We calculated the Poisson's ratio, bulk modulus and mean nearest-neighbour distance of 6 crystals of space group I-42m that contain nitrogen with PET-OMat-S. The calculations used UPET. The table gives the results.

\begin{tabular}{lrrr}
\hline
crystal & Poisson's ratio & bulk modulus (GPa) & mean nearest-neighbour distance (Å) \\
\hline
BeAl2SiN4 & 0.2182 & 203.7 & 1.81 \\
Al2GaBN4 & 0.2238 & 214.7 & 1.73 \\
ZnGa2SnN4 & 0.2583 & 145.9 & 2.01 \\
AlGaIn10N12 & 0.2931 & 126.8 & 2.12 \\
HfZnGa2N4 & 0.3108 & 152.1 & 2.00 \\
K2Li2HfTiN4 & 0.3488 & 61.3 & 2.18 \\
\hline
\end{tabular}

The order by mean nearest-neighbour distance is the exact reverse of the order by bulk modulus.